The density of states near the Fermi level, outward shift of the neighbours and maximum shift of a host atom of point defects in crystals that contain tantalum

Calculations with r2SCAN in the unnamed code gave the density of states near the Fermi level, outward shift of the neighbours and maximum shift of a host atom of 14 point defects in crystals that contain tantalum. These values are collected in the table.

| crystal | crystal structure | defect | DOS within 0.4 eV of the Fermi level (states/eV per atom) | mean outward shift of neighbours (Å) | max. shift of a host atom (Å) |
|---|---|---|---|---|---|
| TiTaSi2 | P-6m2 | Ta vacancy, cell of 35 atoms | 0.48 | -0.1 | 0.160 |
| Ta2WMoP4 | Amm2 | Ta vacancy (site 2 of 2), cell of 23 atoms | 0.35 | -0.1 | 0.091 |
| Ta3B4 | Immm | Ta vacancy (7-fold site), cell of 34 atoms | 0.19 | 0.0 | 0.079 |
| TaSi2 | P6_222 | Si vacancy, cell of 26 atoms | 0.28 | 0.0 | 0.108 |
| HfTaNb4N6 | Amm2 | Ta-on-Nb antisite (site 1 of 4), cell of 24 atoms | 0.27 | 0.0 | 0.017 |
| TiTaAl2 | C2/m | Ti vacancy (next to 8 Al, 2 Ta and 2 Ti), cell of 35 atoms | 0.58 | 0.0 | 0.040 |
| Ta8W | I4/mmm | W-on-Ta antisite (14-fold site), cell of 27 atoms | 1.13 | 0.0 | 0.042 |
| TaNbAsP | Imm2 | Ta vacancy, cell of 35 atoms | 0.37 | 0.0 | 0.091 |
| TaNbAl6 | Cmmm | Ta-on-Al antisite (site 2 of 3), cell of 32 atoms | 0.23 | 0.0 | 0.047 |
| TaSe2 | – | Ta vacancy, sheet, cell of 35 atoms | 0.40 | 0.0 | 0.131 |
| Ta3NbC4 | Cmmm | Nb-on-Ta antisite (site 1 of 2), cell of 32 atoms | 0.32 | 0.0 | 0.017 |
| TaNb2C3 | P2/m | C vacancy (site 3 of 4), cell of 23 atoms | 0.34 | 0.0 | 0.055 |
| Ta2Nb3N5 | P-6m2 | Nb vacancy (site 1 of 2), cell of 39 atoms | 0.20 | 0.1 | 0.159 |
| TaNb2SiC4 | P3m1 | Ta-on-Si antisite, cell of 32 atoms | 0.37 | 0.1 | 0.190 |

The Ta vacancy in TiTaSi2 and the Nb vacancy in Ta2Nb3N5 have nearly the same maximum shift of a host atom, 0.160 Å and 0.159 Å. Their outward shift of the neighbours differs clearly, -0.1 Å against 0.1 Å. Here the outward shift of the neighbours does not follow the maximum shift of a host atom in any clear pattern. The crystals that contain silicon number 3. They have a mean maximum shift of a host atom of 0.153 Å. For the rest it is 0.070 Å.